## Net spin moment per atom, degree of spin polarisation near the Fermi level and density of crystals of space group P4/mmm

Listed here are 8 crystals of space group P4/mmm with their net spin moment per atom, degree of spin polarisation near the Fermi level and density, calculated with optB86b-vdW in VASP.

| crystal | net moment per atom (μB) | degree of spin polarisation (%) | density (g/cm³) |
|---|---|---|---|
| VGe2Pb | 0.393 | 3.50 | 7.02 |
| MnFeNi6 | 1.203 | 36.27 | 8.78 |
| Nb2CoRu | 0.390 | 8.62 | 9.51 |
| Co2NiSn | 0.527 | 76.69 | 9.68 |
| MnFePd6 | 1.087 | 14.34 | 10.76 |
| Fe2PdPt | 1.602 | 50.68 | 12.65 |
| Ta2CoRu | 0.257 | 13.96 | 14.52 |
| MnFePt6 | 1.086 | 2.70 | 17.98 |

In this set, the density does not follow the degree of spin polarisation near the Fermi level in any clear way. At 17.98 g/cm³, the density of MnFePt6 is the highest in the set. The density of VGe2Pb is the lowest, at 7.02 g/cm³.